For 9 crystals that contain magnesium I calculated the formation energy and mean nearest-neighbour distance with SevenNet-l3i5, using SevenNet 0.13.0, and the following table sets out the results.

```
crystal,structure,formation energy (eV/atom),mean nearest-neighbour distance (Å)
MgZnCd4N4,P4/mmm,0.400,2.1139
LiMg,CsCl type,-0.056,2.9701
Mg2Cu,P6_222,-0.112,2.6961
MgZnRh4O8,F-43m,-1.069,2.0420
Na4MgTe2Cl2,I4/mmm,-1.215,2.7938
MgS,P6_3mc,-1.423,2.4665
MgZn3O4,R3m,-1.729,1.9984
Mg3ZnO4,Pmm2,-2.339,2.0258
SrMgHfTiO6,Pmm2,-3.031,2.0036
```

The mean nearest-neighbour distance ranges from 1.9984 Å for MgZn3O4 up to 2.9701 Å for LiMg. As a rough rule, the larger the mean nearest-neighbour distance, the higher the formation energy, with some exceptions. Compare Na4MgTe2Cl2 and MgZnCd4N4. The mean nearest-neighbour distance is 2.7938 Å for Na4MgTe2Cl2 and 2.1139 Å for MgZnCd4N4, the formation energy -1.215 eV/atom and 0.400 eV/atom. Here the crystal with the larger mean nearest-neighbour distance has the lower formation energy, contrary to the trend. I would single out MgZnRh4O8 and SrMgHfTiO6: close in mean nearest-neighbour distance (2.0420 Å, 2.0036 Å), clearly apart in formation energy (-1.069 eV/atom, -3.031 eV/atom).